# Table of net spin moment per atom and surface energy for films with (111) faces

This entry lists 7 films with (111) faces together with their net spin moment per atom and surface energy, which I obtained from PBE calculations in SIESTA.

| crystal | crystal structure | film | net moment per atom (μB) | surface energy (J/m²) |
|---|---|---|---|---|
| Co(111) | fcc | 14.2 Å | 1.68 | 2.48 |
| Fe3Pt(111) | Cu3Au type | 6.5 Å | 2.30 | 2.12 |
| Fe3Ni(111) | Cu3Au type | 6.2 Å | 2.25 | 2.40 |
| Ni(111) | fcc | 8.1 Å | 0.67 | 2.29 |
| FeNi3(111) | Cu3Au type | 4.1 Å | 1.22 | 2.33 |
| Fe3Pd(111) | Cu3Au type | 6.5 Å | 2.30 | 2.01 |
| Ni3Pt(111) | Cu3Au type | 10.6 Å | 0.66 | 2.09 |

Of all entries, Co(111) comes out with the highest surface energy (2.48 J/m²), while Fe3Pd(111) has the lowest (2.01 J/m²). I see no clear relation between the surface energy and the net spin moment per atom in this table.